# Comparison of gap between filled and empty levels and maximum atomic spin moment across point defects in crystals that contain indium

Listed below are the gap between filled and empty levels and maximum atomic spin moment of 9 point defects in crystals that contain indium. None of the values is taken from experiment: each was calculated with r2SCAN+rVV10, with VASP used for the runs. Before the values were computed, the structures were relaxed with PBE.

```
crystal    crystal structure                                                                defect  gap between filled and empty levels (eV)  max. spin moment of an atom (μB)
ScInN2                  R-3m  In vacancy, +2% biaxial strain in the (0001) plane, cell of 27 atoms                                      0.00                              0.26
AlIn3N4                   Pm                            In vacancy (site 2 of 3), cell of 31 atoms                                      0.31                              0.52
In2Si2O7                C2/m                                          Si vacancy, cell of 32 atoms                                      1.17                              0.88
GaInN2                  P3m1                            In vacancy (site 2 of 3), cell of 35 atoms                                      0.07                              0.55
Al4GaInN6                 Cm                             N vacancy (site 5 of 6), cell of 35 atoms                                      0.00                              0.08
Al3GaInN5                R3m                                            Pb-doped, cell of 40 atoms                                      0.00                              0.28
YAl2InN4               P-42m                                           Y vacancy, cell of 31 atoms                                      0.43                              0.48
YScInN3                 Imm2                                            Ge-doped, cell of 30 atoms                                      0.19                              0.26
AlInCu2O4               C2/m                                                                25% Pd                                      0.15                              0.47
```

Crystals with a larger maximum atomic spin moment are generally found to have a larger gap between filled and empty levels as well, although the trend is not followed in every case. The trend does not hold for the In vacancy in GaInN2 and the Y vacancy in YAl2InN4: although the In vacancy in GaInN2 has the larger maximum atomic spin moment of the two (0.55 μB against 0.48 μB), its gap between filled and empty levels of 0.07 eV is smaller than the 0.43 eV of the Y vacancy in YAl2InN4. The 3 crystals that contain gallium have a mean gap between filled and empty levels of 0.02 eV, whereas the mean for the others is 0.38 eV.